# Work function, density of states near the Fermi level and surface energy: results for films that contain hafnium

For 7 films that contain hafnium, we calculated work function, density of states near the Fermi level and surface energy with PBEsol in GPAW. The results are in the table.

\begin{tabular}{lrrrrr}
\hline
crystal & crystal structure & film & work function (eV) & DOS within 0.2 eV of the Fermi level (states/eV per atom) & surface energy (J/m²) \\
\hline
HfNbC2(10-10) & R-3m & 3.7 Å & 3.302 & 0.318 & 3.14 \\
HfTiSi2(010) & Pmn2\_1 & 6.6 Å & 2.943 & 0.518 & 2.80 \\
Hf2TiNbC4(010) & C2/m & 4.8 Å & 3.828 & 0.477 & 3.85 \\
Hf3TiN2(010) & Amm2 & 11.2 Å & 3.638 & 0.760 & 2.58 \\
HfOs(110) & CsCl type & 11.4 Å & 4.609 & 0.621 & 2.87 \\
HfFe6Ge6(10-11) & P6/mmm & 3.8 Å & 4.600 & 0.909 & 1.65 \\
Hf4CN(010) & Cmmm & 3.8 Å & 3.731 & 0.918 & 2.34 \\
\hline
\end{tabular}

The highest surface energy is found for Hf2TiNbC4(010) (3.85 J/m²), the lowest surface energy for HfFe6Ge6(10-11) (1.65 J/m²). A higher density of states near the Fermi level tends to go with a lower surface energy. The trend fails for Hf2TiNbC4(010) and HfNbC2(10-10). Hf2TiNbC4(010) has the higher density of states near the Fermi level of the two, 0.477 states/eV per atom against 0.318 states/eV per atom. Still, its surface energy is higher, at 3.85 J/m² against 3.14 J/m². Of the crystals, 3 contain carbon. Their mean surface energy is 3.11 J/m², against 2.48 J/m² for the others.